The table below lists the surface energy, minimum direct gap and ionisation energy of 9 films that contain mercury, as calculated with PBEsol in the unnamed plane-wave code.

```
crystal             crystal structure    film  surface energy (J/m²)  minimum direct gap (eV)  ionisation energy (eV)
AlAgHg2S4(100)                  I-42m   5.8 Å                  0.436                     2.16                   6.314
Be2CdHgS4(11-20)                 P3m1   7.5 Å                  0.150                     1.83                   5.856
Zn3Hg2Se5(100)                   Imm2   4.1 Å                  0.252                     1.76                   5.585
ZnCd2HgO4(11-20)                 P3m1   3.5 Å                  0.387                     1.48                   5.501
ZnHgSe2(100)                   Pna2_1  14.3 Å                  0.250                     0.69                   5.464
CdHgTeS(11-20)                    R3m   8.7 Å                  0.171                     0.92                   5.368
Zn2Hg3Te4Se(11-20)                R3m   8.8 Å                  0.147                     1.00                   5.105
HgZnTe2(11-20)                    R3m  11.1 Å                  0.218                     0.89                   5.015
Zn2CdHg2Te5(010)                 Imm2   6.7 Å                  0.264                     1.04                   4.960
```

Of the crystals in the table, AlAgHg2S4(100) has the largest minimum direct gap, at 2.16 eV, and ZnHgSe2(100) the smallest minimum direct gap, at 0.69 eV. For most pairs of crystals in the table, the one whose minimum direct gap is larger also has the higher ionisation energy. One exception is Zn2CdHg2Te5(010) compared with ZnHgSe2(100). Although the minimum direct gap of Zn2CdHg2Te5(010) is larger, at 1.04 eV against 0.69 eV, its ionisation energy of 4.960 eV is lower than the 5.464 eV of ZnHgSe2(100). Averaged over the 4 crystals that contain tellurium, the minimum direct gap is 0.96 eV. For the rest of the table the mean is 1.58 eV.